Each row is one of 10 crystals that contain nickel. The columns give formation energy and density of states near the Fermi level. Every value was calculated with PBEsol, using VASP.

```
crystal	structure	formation energy (eV/atom)	DOS within 0.2 eV of the Fermi level (states/eV per atom)
Ni3PtSi4	Amm2	-0.56	0.269
Al6NiCu2	P-3m1	-0.28	0.326
Ni3Sn4	C2/m	-0.30	0.407
Mg3NiC4	Immm	0.23	0.334
TiNi2Pt	Heusler	-0.49	0.724
AlCd3Ni3As	Pmm2	-0.02	0.377
La2AlGa3Ni2	Amm2	-0.60	0.695
NiAuSn	I4/mmm	-0.16	0.658
Al5CoNi3Cu	P4mm	-0.58	0.398
In2Ni3Ag3	Pm	0.02	0.522
```

TiNi2Pt has the highest density of states near the Fermi level in the table: 0.724 states/eV per atom. Ni3PtSi4 has the lowest: 0.269 states/eV per atom. There is no clear pattern between the density of states near the Fermi level and the formation energy in this data.